Below are 6 crystals of four elements with their effective electron mass and band gap. The values come from calculations with PBEsol, run in FLEUR MaX-R8.1. Before these calculations, all crystal structures had been relaxed with rev-vdW-DF2. The mean atomic mass is not a calculated result. It follows from the formula.

\begin{tabular}{lrrrr}
\hline
crystal & structure & mean atomic mass (u) & electron mass (mₑ) & band gap (eV) \\
\hline
Ge2Sn2TeS3 & Pm & 75.8 & 0.35 & 0.34 \\
HfSnSeS3 & P3m1 & 78.7 & 0.42 & 0.41 \\
Ge2Sn2TeSe3 & Pm & 93.4 & 0.34 & 0.38 \\
Sc2GeSb2Se7 & P-3m1 & 79.9 & 0.27 & 0.35 \\
Sc2GeSb2S7 & P-3m1 & 52.5 & 0.45 & 0.64 \\
GeSb2Te2S2 & R3m & 90.8 & 0.19 & 0.56 \\
\hline
\end{tabular}

A higher mean atomic mass goes with a smaller effective electron mass in most cases here. This does not hold for HfSnSeS3 and Ge2Sn2TeS3. HfSnSeS3 has the higher mean atomic mass of the two, 78.7 u against 75.8 u. Its effective electron mass of 0.42 mₑ is larger than the 0.35 mₑ of Ge2Sn2TeS3. The effective electron mass is largest for Sc2GeSb2S7 (0.45 mₑ) and smallest for GeSb2Te2S2 (0.19 mₑ). HfSnSeS3 and Sc2GeSb2Se7 have nearly the same mean atomic mass, 78.7 u and 79.9 u. Their effective electron mass differs clearly, 0.42 mₑ against 0.27 mₑ.

PBEsol usually gives band gaps smaller than the measured ones.